This section looks at 8 point defects in crystals that contain lithium. For each of them, the change in volume per atom and distance to the site's neighbours were calculated with PBEsol, using GPAW.

| crystal | crystal structure | defect | change in volume (%) | mean distance to neighbours (Å) |
|---|---|---|---|---|
| LiI | wurtzite | Br-doped, cell of 36 atoms | −1.4 | 2.561 |
| LiH | R-3m | Mn-doped, −2.4% biaxial strain in the (111) plane, cell of 32 atoms | −1.1 | 1.721 |
| Li3Pb | Fm-3m | Ag-doped, cell of 32 atoms | −0.9 | 2.845 |
| Li5Tl2 | R-3m | Cd-doped, cell of 28 atoms | −0.4 | 3.064 |
| LiScTe4 | P2_1/c | Sb-doped, cell of 24 atoms | 0.0 | 2.904 |
| LiGaSe2 | I-42d | Zn-doped, cell of 32 atoms | 0.8 | 2.466 |
| Li2Mg3As2Se | P4/mmm | 16.7% Sb | 3.5 | 2.819 |
| Na2LiCuSe2 | P-6m2 | 12.5% Cl | 3.8 | 2.399 |

Cd-doped Li5Tl2 has the largest distance to the site's neighbours in the table (3.064 Å), while the smallest distance to the site's neighbours belongs to Mn-doped LiH (1.721 Å). The distance to the site's neighbours and the change in volume per atom do not seem to be related in any clear way for these crystals. Although the distance to the site's neighbours of Ag-doped Li3Pb (2.845 Å) is almost equal to that of Li2Mg3As2Se with 16.7% Sb (2.819 Å), the change in volume per atom differs clearly: −0.9 % against 3.5 %.